All values in the table were calculated with LDA in VASP and give the mean nearest-neighbour distance, minimum direct gap and minimum optical phonon frequency of 11 crystals of three elements.

| crystal | structure | mean nearest-neighbour distance (Å) | minimum direct gap (eV) | min. optical phonon at Γ (cm⁻¹) |
|---|---|---|---|---|
| Li2As2C | I4/mmm | 2.105 | 0.650 | 37.35 |
| LiZnAs | half-Heusler | 2.516 | 0.788 | 189.84 |
| InBN2 | R3m | 1.689 | 0.940 | 168.59 |
| Zn3Te2Se | I-4m2 | 2.521 | 1.046 | 52.45 |
| Sc4InN5 | R-3m | 2.226 | 1.258 | 104.20 |
| GaBP2 | R3m | 2.057 | 1.311 | 125.39 |
| BaCa2Bi2 | P-3m1 | 3.228 | 1.327 | 55.70 |
| Sc2AlN3 | P-3m1 | 2.138 | 1.664 | 191.62 |
| TaAlO4 | P-4m2 | 1.902 | 2.997 | -78.95 |
| CsCdF3 | cubic perovskite | 2.379 | 4.560 | 82.90 |
| GaPO4 | P3_121 | 1.580 | 4.787 | 48.85 |

In this set, the minimum direct gap does not follow the mean nearest-neighbour distance in any clear way. Among these crystals, BaCa2Bi2 has the largest mean nearest-neighbour distance, at 3.228 Å, and GaPO4 the smallest mean nearest-neighbour distance, at 1.580 Å.

In the table, imaginary frequencies appear with a negative sign. Such a mode means that the structure is not stable as given.